Crystals that contain titanium: maximum atomic spin moments

This table summarises the maximum atomic spin moments of 8 crystals that contain titanium. The values are not measured but were calculated with PBEsol in VASP 6.6.1. The structures used here are those obtained from a previous relaxation with LDA. It should be kept in mind that the mean atomic mass is determined by the formula, not by the calculations. A calculation of this type says nothing about whether a given crystal can be made, and some of those listed here exist only on paper.

| crystal | max. spin moment of an atom (μB) | mean atomic mass (u) |
|---|---|---|
| TiClF (P6_3/mmc) | 0.73 | 34.1 |
| ZrTiCl2F2 (P-6m2) | 1.09 | 41.3 |
| ZrTiCl2F2 (P-3m1) | 1.03 | 41.3 |
| KTiSeS (Pmm2) | 0.84 | 49.5 |
| RbTiSeS (Pmm2) | 0.84 | 61.1 |
| TiFe3Ge8 (C222) | 1.26 | 66.4 |
| TiVPb2S6 (Pmm2) | 0.93 | 70.6 |
| CsTiSeS (Pmm2) | 0.82 | 73.0 |

Within this set of crystals, the maximum atomic spin moment does not appear to depend on the mean atomic mass in any systematic way.